Debye temperature and elastic constant C33 of crystals that contain lithium

For 8 crystals that contain lithium, the Debye temperature and elastic constant C33 were calculated with MACE-MPA-0 in MACE and are given in the table. The mean atomic mass is given by the composition and needs no calculation.

```
crystal          structure  mean atomic mass (u)  elastic Debye temperature (K)  C33 (GPa)
SrLi4Se2I2          P4/mmm                    59                         189.73      36.19
Ca3Li3CdPb            R-3m                    58                         183.54      44.66
LiAgB2Se4              I-4                    57                         263.02      67.67
Li16Ta2As8O            R-3                    40                         315.36      76.66
Li2NiAuO4            I-4m2                    42                         456.46     140.33
KLi2Ta2Nb2AgO12         R3                    45                         336.73     174.31
LiFePt2             P4/mmm                   113                         297.90     176.01
Li2ZrSiO5           P4/nmm                    24                         622.87     179.62
```

The values of elastic constant C33 span from 179.62 GPa for Li2ZrSiO5 down to 36.19 GPa for SrLi4Se2I2. The elastic constant C33 and the Debye temperature tend to rise together across the table. An exception appears when LiFePt2 is compared with Li2NiAuO4. With an elastic constant C33 of 176.01 GPa against 140.33 GPa, LiFePt2 has the higher elastic constant C33, while its Debye temperature (297.90 K) is lower than that of Li2NiAuO4 (456.46 K). Averaged over the 4 crystals that contain oxygen, the elastic constant C33 is 142.73 GPa. The remaining crystals average 81.13 GPa.